For 11 films that contain gallium, the following table gives the minimum direct gap, electron affinity and ionisation energy as calculated with optB88-vdW in SIESTA 5.4.2. The crystal structures come from an earlier relaxation with PBE.

| crystal | crystal structure | film | minimum direct gap (eV) | electron affinity (eV) | ionisation energy (eV) |
|---|---|---|---|---|---|
| BaLaGaO4(100) | I4mm | 4.0 Å | 2.70 | 1.6 | 4.3 |
| ScAlGaN3(010) | Imm2 | 4.4 Å | 2.02 | 2.6 | 4.6 |
| Ga2SbAs(11-20) | R3m | 8.5 Å | 0.84 | 4.0 | 4.8 |
| AlGa2As3(010) | Imm2 | 18.3 Å | 1.04 | 4.2 | 5.2 |
| NaGaSe2(101) | I4/mcm | 7.4 Å | 1.98 | 3.4 | 5.4 |
| AlGaInP3(010) | Imm2 | 6.0 Å | 0.83 | 4.9 | 5.4 |
| Al2GaP3(010) | Cc | 17.5 Å | 1.65 | 4.4 | 5.6 |
| Al2Ga3P5(11-20) | R3m | 5.8 Å | 0.64 | 5.0 | 5.6 |
| GaN(10-10) | wurtzite | 5.6 Å | 2.01 | 4.1 | 5.9 |
| LiGaSe2(11-20) | R3m | 4.1 Å | 2.69 | 3.6 | 6.3 |
| LiGaS2(110) | I-42d | 4.0 Å | 3.23 | 3.4 | 6.5 |

The electron affinity and the minimum direct gap largely run against each other: a larger electron affinity usually comes with a smaller minimum direct gap. Al2GaP3(010) and Ga2SbAs(11-20) go against this tendency: Al2GaP3(010) has the larger electron affinity (4.4 eV against 4.0 eV), yet its minimum direct gap is larger (1.65 eV against 0.84 eV). The 3 crystals that contain phosphorus have a mean electron affinity of 4.8 eV, the others a mean of 3.4 eV. The electron affinity is largest for Al2Ga3P5(11-20), at 5.0 eV, and smallest for BaLaGaO4(100), at 1.6 eV.